The table covers 10 phosphorus-doped crystals. Their substitution energy, change in volume per atom and distance to the site's neighbours were obtained from calculations with PBEsol in GPAW 26.7.0.

```
crystal     crystal structure                     defect  substitution energy (eV)  change in volume (%)  mean distance to neighbours (Å)
GeSn2Te2Se               P3m1  P-doped, cell of 24 atoms                       0.6                 -2.83                           2.7968
Si5Ge2                   Imm2  P-doped, cell of 28 atoms                       0.1                 -1.38                           2.3405
Si7C                    P-43m  P-doped, cell of 32 atoms                       0.1                 -0.49                           2.0052
Si2Ge                    P3m1  P-doped, cell of 48 atoms                       0.3                 -0.33                           2.3947
Cu3Se2                   Cmm2  P-doped, cell of 30 atoms                       0.3                 -0.23                           2.4031
Ge                        R-3  P-doped, cell of 32 atoms                       0.2                 -0.14                           2.4393
CuS2                     Pa-3  P-doped, cell of 24 atoms                       0.3                 -0.13                           2.0580
SiGe5                    P3m1  P-doped, cell of 36 atoms                       0.4                  0.16                           2.4298
TiSiC2                   P3m1  P-doped, cell of 48 atoms                       0.0                  2.14                           2.2298
Na14Mn2O9                 P-3  P-doped, cell of 25 atoms                       3.9                  9.01                           2.6980
```

Crystals with a larger distance to the site's neighbours tend to have a higher substitution energy as well. The trend does not hold for P-doped Si5Ge2 compared with P-doped CuS2. With a distance to the site's neighbours of 2.3405 Å against 2.0580 Å, P-doped Si5Ge2 still has the lower substitution energy, 0.1 eV against 0.3 eV.

All defects are neutral. Energies refer to exchange of atoms with the pure elements.